The table below collects the calculated density of states near the Fermi level, formation energy and volume per atom of 9 crystals of four elements, obtained with r2SCAN+D3(BJ) in VASP.

| crystal | structure | DOS within 0.2 eV of the Fermi level (states/eV per atom) | formation energy (eV/atom) | volume per atom (Å³) |
|---|---|---|---|---|
| AlB2PN2 | P3m1 | 0.114 | -0.709 | 9.07 |
| GaBiSb2Te6 | R3m | 0.119 | -0.173 | 31.71 |
| Hg2SnPbO5 | P3m1 | 0.163 | -0.818 | 15.65 |
| TiSiP2I2 | Pm | 0.241 | -0.440 | 26.36 |
| TiTaSnS6 | P3m1 | 0.274 | -1.103 | 20.45 |
| SiGeP2Cl2 | Pmm2 | 0.309 | -0.053 | 23.59 |
| HfTaSe2S2 | P2/m | 0.332 | -1.374 | 22.08 |
| TaMoTe2S2 | P-6m2 | 0.571 | -0.766 | 22.09 |
| NbPtTe2Se2 | Pm | 0.590 | -0.483 | 24.38 |

A higher formation energy is, for the most part, accompanied by a larger volume per atom. One exception is AlB2PN2: its formation energy is higher than that of HfTaSe2S2 (-0.709 eV/atom against -1.374 eV/atom), yet its volume per atom, 9.07 Å³, is smaller than that of HfTaSe2S2, 22.08 Å³. With 31.71 Å³, GaBiSb2Te6 has the largest volume per atom in the table, and AlB2PN2 has the smallest, at 9.07 Å³. Averaged over the 3 crystals that contain tellurium, the volume per atom comes to 26.06 Å³, while the others average 19.53 Å³.